### Crystals of four elements, with calculated onset of strong absorption, median optical transition energy and refractive index at 589 nm

The table below lists onset of strong absorption, median optical transition energy and refractive index at 589 nm for 7 crystals of four elements, calculated with r2SCAN (shifted to the DD-r2SCANH gap) in VASP.

| crystal | onset of absorption above 10 per μm (eV) | median optical transition energy (eV) | refractive index at 589 nm |
|---|---|---|---|
| Ba2ZrTiO6 | 4.75 | 9.742 | 2.17 |
| HfSnPb2O6 | 4.81 | 7.832 | 2.32 |
| SrCaTi2O6 | 4.38 | 8.275 | 2.25 |
| Ca2ZrTiO6 | 5.19 | 9.157 | 2.06 |
| ZrTiPb2O6 | 4.25 | 7.210 | 2.54 |
| ZrSnPb2O6 | 4.74 | 7.580 | 2.35 |
| Sr2ZrTiO6 | 5.04 | 9.617 | 2.08 |

The highest refractive index at 589 nm in the table is that of ZrTiPb2O6, at 2.54, and the lowest is that of Ca2ZrTiO6, at 2.06. In general, the refractive index at 589 nm is lower where the median optical transition energy is higher.

Against the tendency, Ba2ZrTiO6 shows a higher median optical transition energy than Ca2ZrTiO6 (9.742 eV against 9.157 eV) together with a higher refractive index at 589 nm (2.17 against 2.06). Along Ca2ZrTiO6 2.06, Sr2ZrTiO6 2.08, Ba2ZrTiO6 2.17, where a single element moves down its group, the refractive index at 589 nm increases from each member to the next.